**Densities of states near the Fermi level of crystals that contain titanium**

Listed are 17 crystals that contain titanium together with their densities of states near the Fermi level. The values were calculated in VASP 6.6.1 with SCAN. The calculations start from structures that had already been relaxed at the r2SCAN level. No calculation enters the mean atomic mass, which is determined by the formula of each crystal.

| crystal | structure | mean atomic mass (u) | DOS within 0.2 eV of the Fermi level (states/eV per atom) |
|---|---|---|---|
| TiRuBi2O6 | C2/m | 66 | 0.292 |
| TiCo6Mo | P-6m2 | 62 | 0.750 |
| Zr2Ti2NbN5 | C2/m | 44 | 0.379 |
| TiNbCu | P4/nmm | 68 | 0.874 |
| TiSiGe | Fdd2 | 50 | 0.345 |
| TiTaSiC | R3m | 67 | 0.571 |
| TiVWSi6 | P2 | 50 | 0.379 |
| Zr2TiWSi4 | Pm | 66 | 0.480 |
| Ti2N | rutile | 37 | 0.461 |
| Ti4AlCoN2 | P-6m2 | 38 | 0.745 |
| Ti3Co3Si2Pb | P-62m | 65 | 0.720 |
| TiNbMo2 | Imm2 | 83 | 0.807 |
| ZrHf2TiSi4 | Pm | 76 | 0.246 |
| Zr2TiMoN4 | I-4m2 | 48 | 0.549 |
| Ti3Ge3SnC | Cm | 62 | 0.525 |
| Hf2Ti3N5 | C2/m | 57 | 0.401 |
| LaTiO3 | cubic perovskite | 47 | 0.412 |

With 0.874 states/eV per atom, TiNbCu shows the highest density of states near the Fermi level of the set, while ZrHf2TiSi4, with 0.246 states/eV per atom, shows the lowest. The values of the density of states near the Fermi level and of the mean atomic mass appear largely unrelated in the present selection. For the subset of 3 crystals that contain cobalt, the average density of states near the Fermi level amounts to 0.738 states/eV per atom, whereas the other crystals give an average of 0.480 states/eV per atom.